# Band gap, electron affinity and ionisation energy for a set of films with (001) faces

I run PBEsol calculations in VASP for 9 films with (001) faces, and the table shows the resulting band gap, electron affinity and ionisation energy.

```
crystal       crystal structure                     film  band gap (eV)  electron affinity (eV)  ionisation energy (eV)
YN(001)                       –    7 Å, Y at the surface            0.2                    3.00                    3.22
C(001)                     Ia-3          8.9 Å, H-capped            2.5                    0.92                    3.42
K2In3I5(001)                  –   12 Å, K at the surface            2.0                    2.39                    4.37
SiGe4(001)                 C2/m          8.5 Å, H-capped            1.3                    3.50                    4.80
Si(001)                 diamond         13.6 Å, H-capped            0.9                    3.99                    4.90
HfSe2(001)               P2_1/c                    9.7 Å            0.9                    4.35                    5.27
MgZnO2(001)                   –  12 Å, Zn at the surface            1.2                    4.67                    5.85
CsSrBr3(001)               Pnma                    4.0 Å            3.8                    2.23                    6.08
BaI2(001)                  Pnma                   10.6 Å            3.9                    2.70                    6.62
```

I see a tendency for the electron affinity to be smaller in crystals whose band gap is larger. MgZnO2(001) and YN(001) go against this: MgZnO2(001) has the larger band gap (1.2 eV against 0.2 eV), yet its electron affinity is larger, 4.67 eV against 3.00 eV. Of all the crystals here, MgZnO2(001) comes out with the largest electron affinity (4.67 eV), while C(001) has the smallest (0.92 eV).